Calculated maximum zone-centre phonon frequency without LO shift and effective hole mass of crystals of space group P-4m2

The maximum zone-centre phonon frequency without LO shift and effective hole mass listed here for 11 crystals of space group P-4m2 are calculated values. We obtained them with PBEsol in VASP.

| crystal | max. phonon at Γ, no LO shift (cm⁻¹) | hole mass (mₑ) |
|---|---|---|
| Mg3HgS4 | 383 | 0.63 |
| Al2SbP | 384 | 0.24 |
| CsTiCuN2 | 529 | 1.29 |
| ZrPCl | 324 | 0.91 |
| AlGa2InAs4 | 365 | 0.07 |
| TaInO4 | 677 | 1.51 |
| KLiH2Se2 | 2228 | 0.92 |
| Hf3GeO8 | 724 | 1.29 |
| Al2Ga2SbAs3 | 369 | 0.13 |
| ZnCd2HgS4 | 298 | 0.22 |
| Al3GaSb2As2 | 354 | 0.15 |

The effective hole mass ranges from 0.07 mₑ for AlGa2InAs4 to 1.51 mₑ for TaInO4. Across the table, a larger effective hole mass tends to go with a higher maximum zone-centre phonon frequency without LO shift. ZrPCl and Al2Ga2SbAs3 are an example where the tendency fails: the effective hole mass of ZrPCl is larger (0.91 mₑ against 0.13 mₑ), and still its maximum zone-centre phonon frequency without LO shift, 324 cm⁻¹, is lower than the 369 cm⁻¹ found for Al2Ga2SbAs3. ZrPCl (0.91 mₑ) and KLiH2Se2 (0.92 mₑ) are close in effective hole mass, but their maximum zone-centre phonon frequencies without LO shift differ clearly, at 324 cm⁻¹ and 2228 cm⁻¹.